### Computed density, Poisson's ratio and lattice parameter a for crystals with the rock-salt structure

For 7 crystals with the rock-salt structure, the density, Poisson's ratio and lattice parameter a have been calculated with SCAN, using GPAW 26.7.0. The results are collected in the table below.

```
crystal  density (g/cm³)  Poisson's ratio  a (Å)
SnS                5.125             0.26  5.803
PbS                7.538             0.27  5.952
LiI                4.073             0.24  6.021
LiF                2.668             0.21  4.012
LiBr               3.503             0.23  5.481
LiCl               2.108             0.22  5.111
LiH                0.814             0.07  4.018
```

Of the crystals in the table, PbS has the highest Poisson's ratio, at 0.27, and LiH the lowest, at 0.07. On the whole, density and Poisson's ratio move in the same direction across the table, although individual crystals depart from this. One departure from the trend concerns LiF and LiCl. With a density of 2.668 g/cm³, LiF lies above LiCl at 2.108 g/cm³, but its Poisson's ratio, 0.21, is lower than that of LiCl, 0.22.